### Calculated mean nearest-neighbour distance and density for crystals of space group P-3m1

The table below gives the mean nearest-neighbour distance and density of 10 crystals of space group P-3m1, as calculated with PBEsol in GPAW.

| crystal | mean nearest-neighbour distance (Å) | density (g/cm³) |
|---|---|---|
| Hf5VC4 | 2.20 | 11.6 |
| Hf2GeO6 | 2.10 | 9.5 |
| Zr2AlRu3 | 2.66 | 9.1 |
| GaAuTe2 | 2.88 | 9.0 |
| LuSc2N3 | 2.26 | 7.2 |
| GeSn2Te3 | 3.05 | 6.6 |
| ZrTiVN3 | 2.12 | 6.5 |
| GaInCu2O4 | 1.91 | 6.3 |
| SrCd2P2 | 2.71 | 5.4 |
| SiGeSn | 2.47 | 4.8 |

No clear relation between the mean nearest-neighbour distance and the density can be seen in this table. The mean nearest-neighbour distance is largest for GeSn2Te3 (3.05 Å) and smallest for GaInCu2O4 (1.91 Å).